Crystals with the zinc-blende structure that contain antimony: band gap, lattice parameter a and density

The data set covers 6 crystals with the zinc-blende structure that contain antimony. For each crystal it gives band gap, lattice parameter a and density, calculated with LAK using VASP.

```
crystal  band gap (eV)  a (Å)  density (g/cm³)
YSb              1.856   7.05            3.995
GaSb             0.174   6.26            5.188
AlSb             1.694   6.27            4.013
PtSb             0.000   6.06            9.463
InSb             0.000   6.71            5.234
PdSb             0.000   6.12            6.614
```

In AlSb 1.694 eV, GaSb 0.174 eV, InSb 0.000 eV, one element goes down its group of the periodic table. The band gap decreases steadily along the series. The band gaps mostly run against the densities. A crystal with a higher density usually has a smaller band gap.